Here are the maximum gap near the Fermi level and maximum atomic spin moment for 10 point defects in crystals that contain aluminium. All values were calculated with PBE+D3(BJ), using GPAW 26.7.0. Before these calculations, the structures had been relaxed with PBE.

```
crystal     crystal structure                                                     defect  max. gap near the Fermi level (eV)  max. spin moment of an atom (μB)
Al8AsP7                  Pmm2           P-on-Al antisite (site 1 of 6), cell of 32 atoms                                0.62                             0.000
Al5GaAsP5                Pmm2  P-on-Al antisite (next to 1 As and 3 P), cell of 24 atoms                                0.54                             0.000
AlGaO3                   C2/m                                                     25% Zn                                2.76                             0.129
GaAlN2                   P3m1                 Al vacancy (site 2 of 3), cell of 47 atoms                                1.01                             0.264
AlInO3               P6_3/mmc                               Al vacancy, cell of 29 atoms                                2.15                             0.342
Al2SeS                      –                          Sb-doped, sheet, cell of 36 atoms                                1.25                             0.209
Al2Ga3InN6               P3m1                           N interstitial, cell of 37 atoms                                0.44                             0.223
ZnAl6SnN8                  Pm                  N vacancy (site 4 of 6), cell of 31 atoms                                2.00                             0.105
AlGa5N6                  P31m                          Al interstitial, cell of 37 atoms                                1.06                             0.136
Al5GaN6                    Cm                                                    8.33% C                                2.88                             0.172
```

Knowing the maximum gap near the Fermi level of one of these crystals doesn't tell you much about its maximum atomic spin moment.